Table: mean nearest-neighbour distance and density for crystals that contain nickel

All values below come from CHGNet 0.3.0 calculations in the chgnet package and give the mean nearest-neighbour distance and density of 10 crystals that contain nickel.

| crystal | structure | mean nearest-neighbour distance (Å) | density (g/cm³) |
|---|---|---|---|
| NiO | R-3m | 2.11 | 6.6 |
| Al4Co3Ni | R3 | 2.42 | 5.9 |
| CoNi4Cu2Pt | P3m1 | 2.49 | 10.8 |
| Ti5NiSi2B | Amm2 | 2.39 | 4.8 |
| Al4CoNi3 | R-3m | 2.48 | 6.0 |
| ZnNi2O4 | spinel | 1.98 | 5.7 |
| NiSn | CsCl type | 2.77 | 9.0 |
| BaZrNi10 | P6/mmm | 2.48 | 8.1 |
| NiSe | R3m | 2.40 | 7.1 |
| ZnNiCu2 | P4/mmm | 2.53 | 8.7 |

Of all entries, ZnNi2O4 shows the smallest mean nearest-neighbour distance, 1.98 Å, and NiSn the largest mean nearest-neighbour distance, 2.77 Å. Crystals with a higher density tend to have a larger mean nearest-neighbour distance as well. Compare NiO with Al4Co3Ni: the density of NiO is higher at 6.6 g/cm³ (against 5.9 g/cm³), but its mean nearest-neighbour distance of 2.11 Å is smaller than the 2.42 Å of Al4Co3Ni.